# Calculated gap between filled and empty levels and defect formation energy for point defects in crystals that contain antimony

For this comparison I took 11 point defects in crystals that contain antimony and calculated their gap between filled and empty levels and defect formation energy with PBE+D3(BJ), using GPAW 26.7.0.

\begin{tabular}{lrrrr}
\hline
crystal & crystal structure & defect & gap between filled and empty levels (eV) & defect formation energy (eV) \\
\hline
Sb2SeSI2 & Pmn2\_1 & S vacancy, cell of 23 atoms & 1.329 & 1.61 \\
Sb4Te5Se & R-3m & Te vacancy (site 1 of 3), cell of 29 atoms & 0.169 & 1.73 \\
BiSbTe3 & R3m & Bi vacancy, cell of 34 atoms & 0.000 & 2.21 \\
BiSb3Te4S2 & R3m & S vacancy (next to 3 Sb), cell of 29 atoms & 0.039 & 1.69 \\
BiSb3Te6 & R3m & Te vacancy (site 1 of 6), cell of 29 atoms & 0.127 & 1.59 \\
Bi3SbTe6 & R3m & Sb-on-Bi antisite (site 3 of 3), cell of 30 atoms & 0.121 & 0.26 \\
Bi5SbTe6 & P3m1 & Te vacancy (site 3 of 6), cell of 35 atoms & 0.000 & 1.96 \\
BiSbSe3 & R3m & Sb-on-Se antisite (next to 3 Sb), −0.5\% biaxial strain in the (0001) plane, cell of 35 atoms & 0.000 & 0.97 \\
ScSb3Te6 & R3m & Te vacancy (site 4 of 6), cell of 29 atoms & 0.280 & 1.49 \\
SnBi2Sb2Te7 & P-3m1 & Sn-on-Bi antisite, cell of 36 atoms & 0.000 & 0.10 \\
BiSb3Te5Se & Cm & Te-on-Sb antisite (site 2 of 3), cell of 30 atoms & 0.000 & 0.86 \\
\hline
\end{tabular}

The highest defect formation energy in the table belongs to the Bi vacancy in BiSbTe3, at 2.21 eV, and the lowest to the Sn-on-Bi antisite in SnBi2Sb2Te7, at 0.10 eV. There is no obvious pattern connecting the defect formation energy with the gap between filled and empty levels in this set. Nearly equal defect formation energies need not mean similar gaps between filled and empty levels. The S vacancy in Sb2SeSI2 has 1.61 eV and 1.329 eV, the Te vacancy in BiSb3Te6 has 1.59 eV and 0.127 eV. Each defect is neutral, and its energy is given for atoms exchanged with the pure elements.